Below are 9 point defects in crystals that contain copper with their change in volume per atom, density of states near the Fermi level and distance to the site's neighbours, as calculated using the unnamed plane-wave code with r2SCAN.

```
crystal        crystal structure                      defect  change in volume (%)  DOS within 0.4 eV of the Fermi level (states/eV per atom)  mean distance to neighbours (Å)
MgCu2O3                     Pmmn                     8.33% C                  1.34                                                      0.291                           2.0275
Ca2CuO3                     Immm  In-doped, cell of 30 atoms                  3.36                                                      0.160                           2.0473
Al3Cu2                     P-3m1  Si-doped, cell of 30 atoms                 -0.26                                                      0.242                           2.4570
Al5Ni2Cu3                     Cm                      25% Co                 -0.15                                                      0.311                           2.5585
NiCu2Ag                   P2_1/m                    6.25% Li                  0.24                                                      0.561                           2.5822
Ti2Al2Cu2PtIr              P-4m2  Si-doped, cell of 32 atoms                 -0.44                                                      0.467                           2.6097
Ni3Cu3Sn2                     Pm                    12.5% Cd                 -0.22                                                      0.503                           2.6822
Cu3SbSe4                  Pmn2_1  Bi-doped, cell of 32 atoms                  1.45                                                      0.417                           2.7374
NiCuPdSn                    Pmmm                    12.5% Ag                  0.67                                                      0.431                           2.7484
```

Density of states near the Fermi level and distance to the site's neighbours tend to rise together here, with some exceptions. Against the tendency, NiCu2Ag with 6.25% Li shows a higher density of states near the Fermi level than Bi-doped Cu3SbSe4 (0.561 states/eV per atom vs. 0.417 states/eV per atom), while its distance to the site's neighbours is smaller (2.5822 Å vs. 2.7374 Å). Ni3Cu3Sn2 with 12.5% Cd and NiCuPdSn with 12.5% Ag form a further exception. Ni3Cu3Sn2 with 12.5% Cd has the higher density of states near the Fermi level (0.503 states/eV per atom against 0.431 states/eV per atom), yet its distance to the site's neighbours (2.6822 Å) is smaller than that of NiCuPdSn with 12.5% Ag (2.7484 Å).